**Maximum gap near the Fermi level and maximum atomic spin moment across tellurium-doped crystals**

The table lists 7 tellurium-doped crystals with their maximum gap near the Fermi level and maximum atomic spin moment. I calculated all values with HSE06 in VASP 6.6.1. The geometries come from an earlier relaxation with r2SCAN.

| crystal | crystal structure | defect | max. gap near the Fermi level (eV) | max. spin moment of an atom (μB) |
|---|---|---|---|---|
| Na3ClO | Pm-3m | Te-doped, cell of 40 atoms | 2.791 | 0.28 |
| PbTiO3 | P4mm | Te-doped, cell of 40 atoms | 2.432 | 0.29 |
| GaN | wurtzite | Te-doped, cell of 36 atoms | 1.125 | 0.36 |
| Cs2AgBiBr6 | Fm-3m | Te-doped, cell of 30 atoms | 0.936 | 0.41 |
| CaCl2 | fluorite | Te-doped, cell of 48 atoms | 3.411 | 0.43 |
| NiBr2 | – | Te-doped, sheet, cell of 36 atoms | 1.396 | 1.60 |
| BiFeO3 | R3c | Te-doped, cell of 30 atoms | 1.220 | 4.12 |

Te-doped CaCl2 has the largest maximum gap near the Fermi level here (3.411 eV), while Te-doped Cs2AgBiBr6 has the smallest (0.936 eV). Sorting by maximum atomic spin moment does not bring the maximum gap near the Fermi level into any recognisable order.